The following shear modulus, Fermi velocity and elastic constant C11 of 7 crystals that contain titanium were calculated with CP2K at the LDA level. Mean atomic masses are taken from the formulas, not from the calculations.

```
crystal             shear modulus (GPa)  mean Fermi velocity (×10⁵ m/s)  C11 (GPa)  mean atomic mass (u)
TiSe2 (CdI2 type)                 31.08                           4.425     128.35                 68.60
TiZn3 (Cu3Au type)                53.67                           3.709     161.30                 61.00
Ti3Hg (Cu3Au type)                53.78                           2.328     189.11                 86.05
TiZnNi2 (Heusler)                 57.35                           3.522     232.42                 57.66
TiAs (rock salt)                  73.50                           4.624     330.72                 61.39
Ti2CO (R-3m)                     161.75                           5.131     485.46                 30.94
TiVCN (P4/mmm)                   223.98                           5.080     581.66                 31.21
```

There is no crossing: the crystals fall in identical order by elastic constant C11 and by shear modulus. Among these crystals, the highest elastic constant C11 belongs to TiVCN and the lowest elastic constant C11 to TiSe2.